Below, the minimum direct gaps are listed for 7 crystals of space group P-3m1 that contain iodine. These values were obtained from calculations with HSE06@PBE in GPAW 26.7.0. The calculations were done on structures that had previously been relaxed with PBE+D3(BJ). The column with the mean atomic mass is given by the formula alone and is not a calculated result.

| crystal | mean atomic mass (u) | minimum direct gap (eV) |
|---|---|---|
| CaPb3I8 | 139.74 | 3.405 |
| CdI2 | 122.07 | 3.136 |
| ZnCd2I6 | 116.84 | 2.792 |
| CaB2I8 | 97.90 | 2.420 |
| MgB2I8 | 96.47 | 1.750 |
| CdB2I8 | 104.48 | 1.321 |
| ZnB2I8 | 100.20 | 1.117 |

The mean atomic mass and the minimum direct gap broadly rise together: the crystals with a higher mean atomic mass mostly have a larger minimum direct gap. An exception is seen with CdB2I8 and CaB2I8: CdB2I8 has the higher mean atomic mass (104.48 u against 97.90 u), yet its minimum direct gap (1.321 eV) is smaller than that of CaB2I8 (2.420 eV). The 4 crystals that contain boron have a mean minimum direct gap of 1.652 eV, and the others one of 3.111 eV.